# Computed density of states near the Fermi level, net spin moment per atom and degree of spin polarisation near the Fermi level for a set of crystals that contain tellurium

Using r2SCAN as implemented in the unnamed plane-wave code, we computed the density of states near the Fermi level, net spin moment per atom and degree of spin polarisation near the Fermi level of 8 crystals that contain tellurium, and the table shows them side by side. These calculations start from structures that had already been relaxed with PBEsol. The mean atomic mass column is read off the formula, not computed in the runs.

| crystal | DOS within 0.2 eV of the Fermi level (states/eV per atom) | net moment per atom (μB) | mean atomic mass (u) | degree of spin polarisation (%) |
|---|---|---|---|---|
| TiNiBi2Te6 (R3) | 0.219 | 0.195 | 129.01 | 5.5 |
| SrFeTeO (Cmcm) | 0.328 | 0.960 | 71.77 | 7.5 |
| MnCoTeC (Pmn2_1) | 0.431 | 0.627 | 63.37 | 12.4 |
| Fe3TeO6 (R3) | 0.454 | 0.415 | 39.11 | 15.8 |
| FeCoTe2 (Imm2) | 0.589 | 0.855 | 92.49 | 16.3 |
| In2Co3Te2 (R-3m) | 0.423 | 0.538 | 94.52 | 30.3 |
| Ga2FeTe4 (P-42m) | 0.036 | 0.571 | 100.81 | 30.9 |
| MnGaCu2Te4 (I-4) | 0.300 | 0.500 | 95.27 | 94.7 |

Knowing the mean atomic mass of a crystal here says little about its degree of spin polarisation near the Fermi level. In2Co3Te2 and MnGaCu2Te4 have nearly the same mean atomic mass, 94.52 u and 95.27 u, yet their degrees of spin polarisation near the Fermi level differ clearly: 30.3 % against 94.7 %.